**Maximum gap near the Fermi level and substitution energy of point defects in crystals that contain ruthenium**

I calculated the maximum gap near the Fermi level and substitution energy of 6 point defects in crystals that contain ruthenium with r2SCAN, using GPAW, and the table lists the results.

| crystal | crystal structure | defect | max. gap near the Fermi level (eV) | substitution energy (eV) |
|---|---|---|---|---|
| TiRuTe | half-Heusler | As-doped, cell of 24 atoms | 0.92 | 0.4 |
| RuSi | P2_13 | Ge-doped, cell of 32 atoms | 0.25 | 0.8 |
| Ba2LaRuO6 | R-3 | Cl-doped, cell of 30 atoms | 0.73 | 1.4 |
| Al2Ru | Fddd | Mn-doped, cell of 48 atoms | 0.20 | 2.2 |
| Ru4Si3Ge | R3 | Al-doped, cell of 32 atoms | 0.24 | −0.8 |
| RuS2 | Pa-3 | As-doped, cell of 24 atoms | 0.73 | 1.3 |

The largest maximum gap near the Fermi level in the table belongs to As-doped TiRuTe (0.92 eV), the smallest to Mn-doped Al2Ru (0.20 eV). The maximum gap near the Fermi level does not follow the substitution energy in any clear way here. I treat the defects as neutral and take their energies for atoms exchanged with the pure elements.